Minimum direct gaps of crystals of space group R-3m, calculated values

For this sheet I ran HSE06@PBE calculations in GPAW 26.7.0 on 11 crystals of space group R-3m. The table gives the resulting minimum direct gaps. The geometries come from a prior relaxation with PBE. I obtained the mean atomic mass from the formula of each crystal, not from the calculations.

```
crystal	minimum direct gap (eV)	mean atomic mass (u)
MgZnSe2	1.45	61.91
Li4CdP2	2.08	28.87
Ba2TeO	2.37	104.56
SrMgI4	3.08	103.25
SrMgBr4	4.26	71.92
CsRbI2	4.70	118.04
CdPbF4	5.35	65.93
SrCaO2	5.46	39.92
NaLuO2	5.64	57.49
SrMgCl4	5.64	42.29
Cs2ClF	6.28	80.07
```

No clear tendency links the minimum direct gap to the mean atomic mass among these crystals. The minimum direct gap ranges from 1.45 eV for MgZnSe2 up to 6.28 eV for Cs2ClF. In the series SrMgCl4 5.64 eV, SrMgBr4 4.26 eV, SrMgI4 3.08 eV, one element moves down its group and the minimum direct gap decreases every time.